Calculated substitution energy, distance to the site's neighbours and change in volume per atom of gallium-doped crystals

The table below lists the substitution energy, distance to the site's neighbours and change in volume per atom of 10 gallium-doped crystals, all calculated with PET-OMat-S in UPET 0.3.1.

```
crystal,crystal structure,defect,substitution energy (eV),mean distance to neighbours (Å),change in volume (%)
CoSbS,Pmn2_1,"Ga-doped, cell of 24 atoms",1.31,2.60,3.8
Mo3B2,P4/mbm,"Ga-doped, cell of 30 atoms",2.20,2.15,3.0
Al5InN6,Cm,"Ga-doped, cell of 24 atoms",1.77,2.00,0.8
Al3CoNi2,P-3m1,"Ga-doped, cell of 36 atoms",0.60,2.50,0.1
Y3InN4,I4/mmm,"Ga-doped, cell of 32 atoms",0.14,2.46,-0.1
Pd2Pt2Si3Ge,Pm,"Ga-doped, cell of 32 atoms",-0.53,2.67,-0.2
YMgAg,P-62m,"Ga-doped, cell of 27 atoms",-0.71,3.02,-0.5
MgPbTeSe,R3m,"Ga-doped, cell of 28 atoms",0.67,3.15,-1.2
Si6GeSn5,P3m1,"Ga-doped, cell of 36 atoms",-0.08,2.50,-1.3
Ge7Sn,Pmm2,"Ga-doped, cell of 32 atoms",-0.10,2.49,-1.5
```

A higher substitution energy tends to go with a larger change in volume per atom in this table. The trend is not without exceptions. The substitution energy of Ga-doped MgPbTeSe is higher than that of Ga-doped Y3InN4, 0.67 eV compared with 0.14 eV, but the change in volume per atom of Ga-doped MgPbTeSe is smaller: -1.2 % against -0.1 %. For substitution energy, Ga-doped Mo3B2 sits at the upper end of the table with 2.20 eV and Ga-doped YMgAg at the lower end with -0.71 eV. If the table is split in two, the 3 crystals that contain germanium average -0.24 eV in substitution energy, while the remaining ones average 0.85 eV.